### Minimum direct gap and ionisation energy of films with (110) faces, calculated values

The table below gives the minimum direct gap and ionisation energy of 9 films with (110) faces, as calculated with r2SCAN in GPAW 26.7.0.

| crystal | crystal structure | film | minimum direct gap (eV) | ionisation energy (eV) |
|---|---|---|---|---|
| KCl(110) | rock salt | 8.8 Å | 5.2 | 6.1 |
| HfO2(110) | I4_1/amd | 8.4 Å | 4.4 | 6.6 |
| HfSnO4(110) | I4_1md | 7.3 Å | 2.9 | 8.1 |
| ZnSe(110) | zinc blende | 11.9 Å | 2.3 | 6.0 |
| HfSnS4(110) | Imma | 5.1 Å | 1.6 | 6.2 |
| SiGe(110) | zinc blende | 9.9 Å, H-capped | 1.3 | 4.6 |
| YN(110) | rock salt | 6.9 Å | 1.2 | 2.9 |
| InSb(110) | zinc blende | 6.9 Å | 1.1 | 4.8 |
| HgSe(110) | zinc blende | 13.0 Å | 0.6 | 5.5 |

The minimum direct gap generally increases with the ionisation energy. Where the ionisation energy is higher, the minimum direct gap is for the most part larger too. The tendency does not hold for HfSnO4(110) and KCl(110). With an ionisation energy of 8.1 eV, HfSnO4(110) lies above KCl(110) at 6.1 eV, yet the minimum direct gap of HfSnO4(110) is smaller, with 2.9 eV against 5.2 eV.